This screening covered 10 crystals that contain phosphorus. Their band gaps were computed with PBEsol0 in VASP 6.6.1 and are collected in the table. The structures were not relaxed with the method used for these calculations. They come from an earlier relaxation with PBEsol. Unlike the other columns, the mean atomic mass comes from the formula alone, not from the calculations.

```
crystal     structure  band gap (eV)  mean atomic mass (u)
Al2GaInP4         R3m           2.54                 45.30
Al5SbAs2P2      I-4m2           2.25                 46.85
AlGaInP3         P3m1           2.63                 50.74
Al4SbAs2P       P-42m           1.87                 51.31
Al3SbAsP         Imm2           2.39                 51.43
Ga4AsP3          Amm2           2.63                 55.84
Ga3SbAsP         Imm2           1.74                 72.80
Ga2SbP          P-4m2           1.47                 73.05
In5SbAs2P2      I-4m2           0.97                 90.77
In6SbAs3P2       P31m           1.37                 91.45
```

In this set, a larger band gap generally comes with a lower mean atomic mass, although the relation is not strict. Compare Ga4AsP3 and Al5SbAs2P2. The band gap of Ga4AsP3 (2.63 eV) is larger than that of Al5SbAs2P2 (2.25 eV), but the mean atomic mass of Ga4AsP3 (55.84 u) is higher than that of Al5SbAs2P2 (46.85 u). Averaged over the 7 crystals that contain antimony, the band gap is 1.72 eV. For the remaining crystals the mean is 2.60 eV.